For 15 crystals of space group Pm that contain tin, the table gives mean nearest-neighbour distance and density as calculated with PBEsol in GPAW. Such calculations leave open whether all of these crystals can be made. Several exist only on paper.

| crystal | mean nearest-neighbour distance (Å) | density (g/cm³) |
|---|---|---|
| Si2SnN4 | 1.800 | 4.5 |
| Si2GeSn3N8 | 1.838 | 5.2 |
| HfSi2GeSn2N8 | 1.839 | 5.7 |
| WSnO5 | 1.887 | 6.7 |
| GeSn2C | 2.216 | 7.0 |
| SiGe8Sn6C5 | 2.218 | 5.8 |
| Si3Sn3P8 | 2.319 | 3.6 |
| SiGe2Sn | 2.461 | 4.9 |
| Ge12SnPb3 | 2.518 | 6.3 |
| Si7Sn9 | 2.527 | 4.7 |
| K2GeSnCl6 | 2.586 | 2.8 |
| Cs2GeSnCl6 | 2.628 | 3.3 |
| Cd3Pt3Sn2 | 2.710 | 12.7 |
| Ag2PdSn | 2.833 | 10.6 |
| Cs4Sn4Br5Cl7 | 2.881 | 4.2 |

The largest mean nearest-neighbour distance in the table belongs to Cs4Sn4Br5Cl7, 2.881 Å, the smallest to Si2SnN4, 1.800 Å. In this table, mean nearest-neighbour distance and density show no clear relation.